Below are the Debye temperature, entropy at 298 K, mean nearest-neighbour distance and Poisson's ratio of 9 crystals of space group P4/mmm that contain bromine. None of these values is measured: each was calculated with PBEsol, using VASP.

```
crystal    elastic Debye temperature (K)  entropy at 298 K (J/(K·mol of atoms))  mean nearest-neighbour distance (Å)  Poisson's ratio
K2PtBr4                              132                                     47                                2.703           0.2634
RbKBr2                               153                                     52                                3.358           0.2828
Rb2BrCl                              154                                     51                                3.354           0.2849
K2PdBr4                              144                                     46                                2.702           0.2599
LuBi2BrO4                            282                                     29                                2.389           0.2632
Ag2BrCl                              148                                     50                                2.772           0.4185
Na2IBr                               183                                     47                                3.085           0.2719
CsKBr2                               134                                     56                                3.474           0.2947
K2IBr                                148                                     52                                3.406           0.2809
```

The entropy at 298 K ranges from 29 J/(K·mol of atoms) for LuBi2BrO4 to 56 J/(K·mol of atoms) for CsKBr2. If the crystals are compared in pairs, the one with the higher entropy at 298 K usually also has the larger mean nearest-neighbour distance. Ag2BrCl and Na2IBr go against this tendency. The entropy at 298 K is higher for Ag2BrCl (50 J/(K·mol of atoms)) than for Na2IBr (47 J/(K·mol of atoms)), whereas the mean nearest-neighbour distance of Ag2BrCl, 2.772 Å, is smaller than that of Na2IBr, 3.085 Å.